## Crystals of space group R3m: band gaps

For 16 crystals of space group R3m, we calculated band gaps with HSE06@PBE, using GPAW 26.7.0. The results are given in the following table. Before these calculations, all structures were relaxed with PBEsol. Only the mean atomic mass is not a calculated quantity here. It is fixed by the formula.

```
crystal    band gap (eV)  mean atomic mass (u)
ZnSiCS              1.88                  34.4
KCNO                5.80                  20.3
HgZnTe2             0.80                 130.3
GaIn3P4             1.26                  67.3
Si3SnO8             5.16                  27.6
ZrGe2SnO6           3.67                  45.1
Sn4TeS7             0.83                  68.9
Ca3AsPO8            6.43                  27.2
CsKZnS2O6           5.61                  36.1
NaBiSeS             1.93                  85.8
B12SbP              3.41                  20.2
CdSnSeS             1.05                  85.5
LiCNO               6.22                  12.2
KTaS3               1.05                  63.2
Al3GaAsP3           2.07                  39.8
NaCNO               5.88                  16.3
```

The mean atomic mass and the band gap tend to move in opposite directions: a higher mean atomic mass usually comes with a smaller band gap. Not every pair follows the rule. For NaBiSeS the mean atomic mass is 85.8 u and for KTaS3 it is 63.2 u, yet the band gap of NaBiSeS (1.93 eV) is larger than that of KTaS3 (1.05 eV).